For 7 crystals of space group Pnnm, the lattice parameter b, lattice parameter c and density below were calculated with rev-vdW-DF2 using CP2K.

```
crystal  b (Å)  c (Å)  density (g/cm³)
NiAs2     5.85   3.58            6.870
FeAs2     6.01   2.90            7.356
PtSi2     6.07   2.85            8.562
PtGe2     6.30   3.02           10.192
NiSb2     6.42   3.89            7.554
RuSb2     6.79   3.26            8.526
RuBi2     7.05   3.40           11.380
```

Crystals with a higher density mostly have a larger lattice parameter b. Against this, PtSi2 has a higher density than NiSb2 (8.562 g/cm³ against 7.554 g/cm³) but a smaller lattice parameter b (6.07 Å against 6.42 Å). Of these crystals, RuBi2 has the highest density, at 11.380 g/cm³, and NiAs2 the lowest density, at 6.870 g/cm³.